# Ionisation energy and electron affinity across sheets that contain sulfur

Here we have 14 sheets that contain sulfur, and for each one the ionisation energy and electron affinity were calculated with HSE06@PBE, using GPAW. The crystal structures were relaxed beforehand with PBE+D3(BJ), and these calculations start from those structures.

```
crystal                       form  ionisation energy (eV)  electron affinity (eV)
PtS2                  single layer                     7.0                     4.3
Hf4Se3S5                  2 layers                     6.4                     4.9
ZrS2                      5 layers                     6.8                     5.0
MoS2                      4 layers                     5.4                     4.0
SnS2        turned 180°, S over Sn                     7.3                     5.1
Pd3P2S8                   2 layers                     7.2                     4.5
ZrHf2Se4S2            single layer                     6.1                     4.7
GaS            parallel, S over Ga                     6.4                     3.6
SiS2                  single layer                     7.2                     2.8
Hf3SeS5               single layer                     6.6                     4.7
GeS2                  single layer                     6.3                     3.8
InS         turned 180°, S over In                     6.6                     4.5
HfS3                      2 layers                     6.5                     4.4
Li3AlGa2S6            single layer                     7.7                     3.9
```

Of all the crystals here, the electron affinity is largest for SnS2 (5.1 eV) and smallest for SiS2 (2.8 eV). Knowing the electron affinity of a crystal here doesn't tell you much about its ionisation energy, since the two aren't related in any obvious way.